Calculations with PET-OMat-S in UPET provide the elastic constant C44, maximum zone-centre phonon frequency without LO shift, density and Poisson's ratio of 12 crystals of three elements, which are given in the table below.

```
crystal                C44 (GPa)  max. phonon at Γ, no LO shift (cm⁻¹)  density (g/cm³)  Poisson's ratio
YVAl6 (I4mm)                  66                                330.93            3.647             0.23
Al3Co2Ag (P4/mmm)             72                                352.54            6.398             0.29
TiNiGe (half-Heusler)         84                                274.03            6.558             0.27
Pt4GeSe5 (R-3m)               59                                161.23           10.867             0.37
Fe3SeO6 (R3)                  52                                641.62            5.027             0.21
Co2NiCu (P-6m2)               59                                279.14            8.996             0.32
NiAgRu2 (P4/mmm)             114                                234.14           10.992             0.35
Hf3NbC4 (R-3m)               190                                685.65           11.493             0.21
V3Al2N (P4_132)              128                                577.42            5.037             0.24
MnNi6Pd (P4/mmm)             115                                271.82            9.156             0.30
Al3Cu2Ag (P4/mmm)             14                                258.97            6.030             0.39
Mg4OsN4 (P-43m)               60                                578.39            4.977             0.28
```

The maximum zone-centre phonon frequency without LO shift ranges from 161.23 cm⁻¹ for Pt4GeSe5 to 685.65 cm⁻¹ for Hf3NbC4. A tendency can be seen in the table: a higher maximum zone-centre phonon frequency without LO shift mostly comes with a lower Poisson's ratio. Mg4OsN4 and YVAl6 form an exception: with maximum zone-centre phonon frequency without LO shift values of 578.39 cm⁻¹ and 330.93 cm⁻¹, the Poisson's ratio of Mg4OsN4 (0.28) is higher than that of YVAl6 (0.23). A mean maximum zone-centre phonon frequency without LO shift of 264.78 cm⁻¹ is found for the 4 crystals that contain nickel, compared with 448.34 cm⁻¹ for the rest.